Calculated work function, density of states near the Fermi level and surface energy for films with (010) faces

The table below lists the work function, density of states near the Fermi level and surface energy of 16 films with (010) faces. All values were calculated with PBEsol in Quantum ESPRESSO.

\begin{tabular}{lrrrrr}
\hline
crystal & crystal structure & film & work function (eV) & DOS within 0.2 eV of the Fermi level (states/eV per atom) & surface energy (J/m²) \\
\hline
CoIr2Ru(010) & Cm & 6.7 Å & 4.8 & 1.582 & 3.4 \\
W2Mo3(010) & Fmmm & 4.4 Å & 4.6 & 1.082 & 3.2 \\
ZrHf3N4(010) & C2/m & 8.0 Å & 3.6 & 0.571 & 3.0 \\
CoNiSi2(010) & Pmn2\_1 & 15.5 Å & 5.0 & 0.550 & 2.9 \\
Ta2W(010) & Fmmm & 4.6 Å & 4.7 & 1.270 & 2.9 \\
Fe3Ni(010) & Cmmm & 5.8 Å & 4.9 & 0.898 & 2.6 \\
TiNi(010) & P2\_1/m & 8.0 Å & 4.3 & 1.085 & 2.4 \\
CoPtSi2(010) & Pmc2\_1 & 11.8 Å & 4.8 & 0.306 & 2.4 \\
NiPtSi2(010) & Pmc2\_1 & 17.4 Å & 4.8 & 0.426 & 2.3 \\
Cu3Pt(010) & C2/m & 4.1 Å & 4.8 & 0.488 & 2.1 \\
NiPdSi2(010) & Pmn2\_1 & 16.1 Å & 4.8 & 0.402 & 1.9 \\
TiAl2(010) & Cmmm & 18.1 Å & 4.3 & 0.459 & 1.8 \\
ZrHf4N5(010) & Immm & 4.5 Å & 2.9 & 0.453 & 1.7 \\
SrCaCdPt2(010) & Imm2 & 5.8 Å & 3.5 & 0.371 & 1.0 \\
CrPbO4(010) & Cmmm & 10.1 Å & 5.8 & 0.477 & 0.6 \\
AuPdSn8(010) & C222 & 11.5 Å & 4.1 & 0.437 & 0.5 \\
\hline
\end{tabular}

The largest work function in the table belongs to CrPbO4(010) (5.8 eV). The smallest work function belongs to ZrHf4N5(010) (2.9 eV). Sorting the table by the surface energy leaves the work function without any clear pattern.